Calculated formation energy, density, bulk modulus and shear modulus of crystals that contain oxygen

For 11 crystals that contain oxygen, the formation energy, density, bulk modulus and shear modulus listed here were obtained from calculations with MACE-MPA-0, carried out in MACE 0.3.16.

```
crystal                    formation energy (eV/atom)  density (g/cm³)  bulk modulus (GPa)  shear modulus (GPa)
NbO2 (C2/m)                                    −2.578             4.92              163.41                 40.3
TiZn2SnO6 (C2/m)                               −2.081             5.16              123.44                 66.4
Hf4Ti2SiGeO16 (Pmmm)                           −3.142             7.21              208.34                106.2
SiGeSn6O16 (Pmmm)                              −1.881             6.37              184.07                 90.5
MgZn4CdO6 (P2/m)                               −1.579             6.40              157.10                 53.1
LaAlO3 (cubic perovskite)                      −3.459             6.40              200.42                124.3
Li2NbAsO6 (R3)                                 −2.119             4.25               74.38                 30.6
Ba2Zr3SnO9 (P4/mmm)                            −3.059             5.91              156.05                 55.4
Ir3RuO8 (R-3)                                  −0.904            10.99              264.48                118.5
MgHfZnSiO6 (R3)                                −2.760             6.31              146.75                 69.6
Sc2TeSeO (P1)                                  −2.000             5.15               45.95                 22.7
```

The shear modulus ranges from 22.7 GPa for Sc2TeSeO to 124.3 GPa for LaAlO3. Taken as a whole, the table shows a higher shear modulus for crystals whose density is higher. Compare MgZn4CdO6 and MgHfZnSiO6: the density is higher for MgZn4CdO6 (6.40 g/cm³ against 6.31 g/cm³), whereas the shear modulus of MgZn4CdO6 is lower (53.1 GPa against 69.6 GPa). This does not follow the tendency.